The table lists the Fermi velocity, density of states near the Fermi level and lattice parameter a of 10 crystals of the CsCl type, calculated with PBEsol in the unnamed plane-wave code.

| crystal | mean Fermi velocity (×10⁵ m/s) | DOS within 0.2 eV of the Fermi level (states/eV per atom) | a (Å) |
|---|---|---|---|
| CoW | 2.8 | 1.797 | 2.97 |
| VRh | 2.9 | 1.535 | 3.00 |
| TiPt | 4.1 | 1.339 | 3.14 |
| TiAl | 2.7 | 1.159 | 3.16 |
| MgNb | 3.5 | 1.130 | 3.32 |
| MgCd | 12.5 | 0.339 | 3.45 |
| LuAg | 6.2 | 0.535 | 3.50 |
| ThGa | 4.4 | 1.251 | 3.65 |
| PbSe | 5.2 | 0.487 | 3.70 |
| TlBi | 10.8 | 0.596 | 3.89 |

Crystals with larger lattice parameters a mostly have higher Fermi velocities as well. Compare PbSe and MgCd. With 3.70 Å, the lattice parameter a of PbSe is larger than the 3.45 Å of MgCd, yet its Fermi velocity, 5.2 ×10⁵ m/s, is lower than 12.5 ×10⁵ m/s. The largest lattice parameter a belongs to TlBi with 3.89 Å, the smallest lattice parameter a to CoW with 2.97 Å.